# Worked example: Fermi velocity and density of states near the Fermi level of crystals of two elements

Consider the 12 crystals of two elements in the table below, whose Fermi velocity and density of states near the Fermi level have been obtained from HISS calculations run in the unnamed plane-wave code. Before these calculations, the structures were relaxed with r2SCAN, a different method. Only the mean atomic mass does not stem from the calculations, since the formula already determines it.

```
crystal   structure  mean Fermi velocity (×10⁵ m/s)  mean atomic mass (u)  DOS within 0.2 eV of the Fermi level (states/eV per atom)
PtRu        WC type                            4.41                   148                                                       1.02
RhRu        WC type                            6.39                   102                                                       0.76
TaAu         P4/nmm                            4.10                   189                                                       0.75
NbIr         P4/mmm                            7.49                   143                                                       0.64
InPt3    Cu3Au type                            5.08                   175                                                       0.57
SrMg3         Fm-3m                            7.16                    40                                                       0.49
CaMg3         Fm-3m                            8.49                    28                                                       0.44
YMg3          Fm-3m                            7.59                    40                                                       0.39
LaMg3         Fm-3m                            7.29                    53                                                       0.38
Zr2S      CdI2 type                            5.61                    72                                                       0.25
Cu3Pd    Cu3Au type                           10.68                    74                                                       0.24
AgAu3        I4/mmm                           15.42                   175                                                       0.23
```

The density of states near the Fermi level is highest for PtRu, at 1.02 states/eV per atom, and lowest for AgAu3, at 0.23 states/eV per atom. The density of states near the Fermi level and the Fermi velocity tend to move in opposite directions: where the density of states near the Fermi level is higher, the Fermi velocity is usually lower. NbIr and Zr2S go against this tendency. NbIr has the higher density of states near the Fermi level (0.64 states/eV per atom against 0.25 states/eV per atom), yet its Fermi velocity is higher: 7.49 ×10⁵ m/s against 5.61 ×10⁵ m/s.